### Table: volume per atom and shear modulus for crystals of space group P3m1

The table lists 8 crystals of space group P3m1. For each, the volume per atom and shear modulus come from PET-OMAD-S calculations run in UPET.

```
crystal	volume per atom (Å³)	shear modulus (GPa)
TaVN2	11.504	53.3
AlGaIn2N4	13.174	68.5
Al2CS	15.351	60.4
Ti2TaW3	15.986	58.4
HfGeSnC	19.174	41.4
CaAl2SiPb	23.646	16.1
Al2Ga4Sb3P3	24.293	29.8
GeSnPb4	36.894	10.1
```

Of the crystals in the table, GeSnPb4 has the largest volume per atom, 36.894 Å³, and TaVN2 the smallest volume per atom, 11.504 Å³. In most cases, the crystal with the larger volume per atom has the lower shear modulus. Not every pair follows the tendency. Al2CS has a larger volume per atom than TaVN2 (15.351 Å³ against 11.504 Å³), yet its shear modulus of 60.4 GPa is higher than the 53.3 GPa of TaVN2.